Calculated with PBEsol in GPAW with local orbitals: effective hole mass and minimum direct gap of 11 crystals of four elements. All crystals were relaxed with r2SCAN first. The formula alone gives the mean atomic mass. It is not an output of the calculations.

```
crystal     structure  hole mass (mₑ)  minimum direct gap (eV)  mean atomic mass (u)
Ti2SiSnO8        Imm2           1.746                    1.427                  30.9
Si2SnCO8           C2           3.146                    2.962                  26.2
HfTiGe2O8        C2/m           1.710                    1.251                  41.6
Zn2Pb2Se3S         Pm           0.608                    0.989                 101.8
Zr2SiSnO8        Imm2           1.778                    2.229                  38.1
MgZnHgS3         P3m1           0.335                    0.753                  64.4
Si2GeSnO8          C2           3.111                    3.419                  31.3
Hf2SiSnO8        Imm2           1.771                    2.358                  52.6
AlAgSnTe4         I-4           0.211                    0.783                 109.1
Ca2TaBiO6        C2/m           0.547                    2.367                  56.6
Ca2TaBiO6       Fm-3m           0.330                    1.760                  56.6
```

Of all entries, Si2SnCO8 shows the largest effective hole mass (3.146 mₑ) and AlAgSnTe4 the smallest (0.211 mₑ). Crystals with a higher mean atomic mass mostly have a smaller effective hole mass.

The tendency does not always hold. For Zn2Pb2Se3S, the mean atomic mass is higher than for Ca2TaBiO6 (Fm-3m) (101.8 u against 56.6 u), and still its effective hole mass is larger (0.608 mₑ against 0.330 mₑ). Only one element changes in the series Ti2SiSnO8 1.746 mₑ, Zr2SiSnO8 1.778 mₑ, Hf2SiSnO8 1.771 mₑ. The effective hole mass does not move in one direction down the group.